# Crystals of three elements: net spin moment per atom, density of states near the Fermi level and degree of spin polarisation near the Fermi level

Listed here are 12 crystals of three elements together with their net spin moment per atom, density of states near the Fermi level and degree of spin polarisation near the Fermi level. The calculations used RPBE as implemented in VASP. Before these calculations, all structures had been relaxed with PBEsol. Mean atomic masses come straight from the formulas, not from the calculations.

| crystal | structure | mean atomic mass (u) | net moment per atom (μB) | DOS within 0.2 eV of the Fermi level (states/eV per atom) | degree of spin polarisation (%) |
|---|---|---|---|---|---|
| MnCo4Ni3 | P-4m2 | 58.3 | 1.39 | 1.08 | 38.93 |
| CoNiPd2 | Pmm2 | 82.6 | 0.80 | 1.04 | 73.60 |
| Co2Cu2Ag | C2/m | 70.6 | 0.66 | 0.94 | 67.51 |
| Mn3Zn2Au | Cmmm | 82.1 | 1.66 | 0.80 | 65.02 |
| SrCoO3 | cubic perovskite | 38.9 | 0.48 | 0.70 | 75.56 |
| VTeO | Pmn2_1 | 64.8 | 0.59 | 0.58 | 44.41 |
| VSeO | Pmn2_1 | 48.6 | 0.41 | 0.55 | 68.17 |
| HfVS4 | P-4m2 | 59.6 | 0.17 | 0.53 | 85.13 |
| BaTi3O6 | R32 | 37.7 | 0.20 | 0.53 | 96.16 |
| VSO | Pmn2_1 | 33.0 | 0.28 | 0.46 | 46.57 |
| LuMnRh2 | Heusler | 108.9 | 1.10 | 0.45 | 43.20 |
| TiMnRh2 | Heusler | 77.2 | 1.20 | 0.32 | 17.77 |

Of all entries, BaTi3O6 has the highest degree of spin polarisation near the Fermi level (96.16 %) and TiMnRh2 the lowest (17.77 %). Crystals with a higher degree of spin polarisation near the Fermi level mostly have a smaller net spin moment per atom.

CoNiPd2 and VSO go against this: CoNiPd2 has the higher degree of spin polarisation near the Fermi level of the two (73.60 % against 46.57 %), yet its net spin moment per atom is larger, 0.80 μB against 0.28 μB. Likewise, Mn3Zn2Au has a higher degree of spin polarisation near the Fermi level than LuMnRh2, 65.02 % compared with 43.20 %, while its net spin moment per atom is larger, with 1.66 μB for Mn3Zn2Au and 1.10 μB for LuMnRh2. In VSO 46.57 %, VSeO 68.17 %, VTeO 44.41 %, only one element changes, going down a group, but the degree of spin polarisation near the Fermi level shows no steady direction. Averaged over the 4 crystals that contain manganese, the degree of spin polarisation near the Fermi level is 41.23 %. The remaining crystals average 69.64 %.